## Values of volume per atom, density and minimum direct gap in crystals that contain cadmium

Using Quantum ESPRESSO 7.5 and AM05, we obtained the volume per atom, density and minimum direct gap of 8 crystals that contain cadmium, listed in the table that follows. The mean atomic mass is not produced by the calculations but is fixed by the formula.

```
crystal    structure  mean atomic mass (u)  volume per atom (Å³)  density (g/cm³)  minimum direct gap (eV)
In2CdTe4         I-4                 121.8                35.526             5.69                     0.90
In2CdSe4         I-4                  94.0                29.000             5.38                     1.02
MgCdSe2        P-4m2                  73.7                27.473             4.45                     1.46
Cd3HgSeS3       P3m1                  89.1                26.096             5.67                     0.31
MgCdS2          P3m1                  50.2                23.920             3.49                     1.93
CdZnS2          P3m1                  60.5                22.057             4.55                     1.35
ZnCdSn2O6         R3                  51.1                12.273             6.92                     1.28
ZnCdGe2O6         R3                  41.9                10.746             6.48                     1.99
```

The minimum direct gap ranges from 0.31 eV for Cd3HgSeS3 to 1.99 eV for ZnCdGe2O6. On the whole, the minimum direct gap falls as the mean atomic mass rises.

Compare MgCdSe2 and ZnCdSn2O6. MgCdSe2 has the higher mean atomic mass, 73.7 u against 51.1 u, yet the minimum direct gap of MgCdSe2, at 1.46 eV, is larger than the 1.28 eV of ZnCdSn2O6. Averaged over the 3 crystals that contain selenium, the minimum direct gap is 0.93 eV. For the remaining crystals it is 1.49 eV.